# Crystals of space group P6_3/mmc: bulk modulus and volume per atom

Here we give the bulk modulus and volume per atom of 8 crystals of space group P6_3/mmc. The values come from PBEsol calculations in VASP.

```
crystal  bulk modulus (GPa)  volume per atom (Å³)
RuMoN2                  358                   9.7
Ti3InN2                 180                  12.4
Nb2SN                   170                  13.2
Hf2InN                  160                  16.3
SiSb                     62                  26.2
In                       44                  25.6
BaLiP                    43                  24.7
NaCl                     20                  26.9
```

- The bulk modulus ranges from 20 GPa for NaCl to 358 GPa for RuMoN2.
- In most cases, a crystal with a higher bulk modulus has a smaller volume per atom. This is a tendency, not a law.
- BaLiP and SiSb are a counterexample. With 62 GPa against 43 GPa, SiSb has the higher bulk modulus. But its volume per atom is larger: 26.2 Å³, against 24.7 Å³ for BaLiP.
- Group the crystals that contain nitrogen. There are 4 of them, with a mean bulk modulus of 217 GPa. The others average 42 GPa.